Summary of mean nearest-neighbour distance, ionisation energy, surface energy and band gap for films that contain magnesium

The table below lists the mean nearest-neighbour distance, ionisation energy, surface energy and band gap of 8 films that contain magnesium, calculated at the r2SCAN level with the unnamed plane-wave code.

```
crystal             crystal structure    film  mean nearest-neighbour distance (Å)  ionisation energy (eV)  surface energy (J/m²)  band gap (eV)
BaMgF4(010)                    Cmc2_1  14.6 Å                                2.073                   8.521                   0.37          7.609
MgSiO3(001)                      C2/m  22.2 Å                                1.691                   6.274                   1.70          3.491
MgTiO3(0001)                      R-3   9.4 Å                                1.851                   4.494                   2.13          2.846
Mg2Zn3TeSe4(11-20)                R3m   6.2 Å                                2.465                   5.988                   0.40          2.674
MgZn3O4(010)                       Cm   8.1 Å                                1.916                   5.963                   1.26          2.175
MgTe(10-10)                 NiAs type  10.9 Å                                2.929                   5.938                   0.48          1.881
MgZn2Cd3O6(10-10)                P31m  15.2 Å                                1.996                   5.820                   0.78          1.140
MgZn2N2(10-11)                  P-3m1   7.7 Å                                2.067                   4.050                   1.15          0.734
```

The band gap ranges from 0.734 eV for MgZn2N2(10-11) to 7.609 eV for BaMgF4(010). On the whole, crystals with a larger band gap also have a higher ionisation energy. This does not hold for every pair. MgTiO3(0001) has the larger band gap (2.846 eV against 2.175 eV for MgZn3O4(010)), yet its ionisation energy is lower: 4.494 eV against 5.963 eV.